Calculated electron affinity, minimum direct gap and ionisation energy for films with (010) faces

Listed below are 14 films with (010) faces together with their electron affinity, minimum direct gap and ionisation energy, each obtained from a PBE calculation in SIESTA. The crystal structures were relaxed beforehand with PBEsol, a different method from the one used for the values here.

```json
[
  {"crystal": "Ga2Se3(010)", "crystal structure": "Cc", "film": "5.8 Å", "electron affinity (eV)": 4.0, "minimum direct gap (eV)": 1.7, "ionisation energy (eV)": 5.42},
  {"crystal": "Al2SiGeO7(010)", "crystal structure": "Cm", "film": "3.9 Å", "electron affinity (eV)": 4.5, "minimum direct gap (eV)": 1.1, "ionisation energy (eV)": 5.63},
  {"crystal": "CoAs2(010)", "crystal structure": "P2_1/c", "film": "5.8 Å", "electron affinity (eV)": 4.6, "minimum direct gap (eV)": 0.4, "ionisation energy (eV)": 4.82},
  {"crystal": "YNbO4(010)", "crystal structure": "C2/c", "film": "5.5 Å", "electron affinity (eV)": 2.8, "minimum direct gap (eV)": 4.0, "ionisation energy (eV)": 6.81},
  {"crystal": "Ge4Te2SeS(010)", "crystal structure": "Cm", "film": "8.0 Å", "electron affinity (eV)": 4.0, "minimum direct gap (eV)": 0.8, "ionisation energy (eV)": 4.63},
  {"crystal": "Al4GaAs5(010)", "crystal structure": "Imm2", "film": "10.1 Å", "electron affinity (eV)": 4.3, "minimum direct gap (eV)": 1.4, "ionisation energy (eV)": 5.11},
  {"crystal": "Si2Ge3Sn(010)", "crystal structure": "Imm2", "film": "18.2 Å, H-capped", "electron affinity (eV)": 3.5, "minimum direct gap (eV)": 0.6, "ionisation energy (eV)": 4.10},
  {"crystal": "Al6SbAs3P2(010)", "crystal structure": "Cm", "film": "18.1 Å", "electron affinity (eV)": 4.3, "minimum direct gap (eV)": 1.1, "ionisation energy (eV)": 4.94},
  {"crystal": "Y2ScInN4(010)", "crystal structure": "C2/m", "film": "8.4 Å", "electron affinity (eV)": 2.7, "minimum direct gap (eV)": 0.5, "ionisation energy (eV)": 3.13},
  {"crystal": "GaAlAs2(010)", "crystal structure": "Pmc2_1", "film": "6.9 Å", "electron affinity (eV)": 3.6, "minimum direct gap (eV)": 1.5, "ionisation energy (eV)": 5.12},
  {"crystal": "ZrHfO4(010)", "crystal structure": "P2_1/m", "film": "5.4 Å", "electron affinity (eV)": 2.1, "minimum direct gap (eV)": 2.9, "ionisation energy (eV)": 4.96},
  {"crystal": "AlIn4Sb2P3(010)", "crystal structure": "R3m", "film": "6.4 Å", "electron affinity (eV)": 4.5, "minimum direct gap (eV)": 0.5, "ionisation energy (eV)": 4.91},
  {"crystal": "TaNbO5(010)", "crystal structure": "P2_1/m", "film": "5.7 Å", "electron affinity (eV)": 3.8, "minimum direct gap (eV)": 2.4, "ionisation energy (eV)": 5.99},
  {"crystal": "Sc2InN3(010)", "crystal structure": "Immm", "film": "6.8 Å", "electron affinity (eV)": 2.7, "minimum direct gap (eV)": 1.4, "ionisation energy (eV)": 3.82}
]
```

The minimum direct gap ranges from 0.4 eV for CoAs2(010) up to 4.0 eV for YNbO4(010). The minimum direct gap and the ionisation energy broadly rise together: entries whose minimum direct gap is larger mostly have an ionisation energy that is higher too. ZrHfO4(010) and Al2SiGeO7(010) illustrate an exception: the minimum direct gap of ZrHfO4(010) (2.9 eV) is larger than that of Al2SiGeO7(010) (1.1 eV), but the ionisation energy of ZrHfO4(010) (4.96 eV) is lower than that of Al2SiGeO7(010) (5.63 eV). Averaged over the 4 crystals that contain oxygen, the minimum direct gap is 2.6 eV. For the remaining crystals the average is 1.0 eV.